The table lists work function and density of states near the Fermi level for 8 films with (10-10) faces, calculated with optB88-vdW in SIESTA 5.4.2. Before these calculations, each structure was relaxed with PBEsol.

```
crystal             crystal structure    film  work function (eV)  DOS within 0.2 eV of the Fermi level (states/eV per atom)
Ta2NbN3(10-10)                  P-62m  13.5 Å               4.633                                                       0.40
PdTe2(10-10)                CdI2 type  10.5 Å               4.846                                                       0.30
Al5Mo(10-10)                   P6_322  12.7 Å               3.991                                                       0.33
Mn3FeTe4(10-10)                 P-3m1   3.5 Å               4.553                                                       0.77
PtSn(10-10)                 NiAs type   7.1 Å               4.357                                                       0.51
Ba2SrPt3Sb3(10-10)                R32   6.8 Å               2.869                                                       0.41
TaN(10-10)                      P-62m   6.0 Å               3.512                                                       0.51
NiCu(10-10)                      R-3m   3.6 Å               4.946                                                       1.44
```

The highest density of states near the Fermi level belongs to NiCu(10-10), at 1.44 states/eV per atom. The lowest density of states near the Fermi level belongs to PdTe2(10-10), at 0.30 states/eV per atom. Density of states near the Fermi level and work function show no clear relation in this table.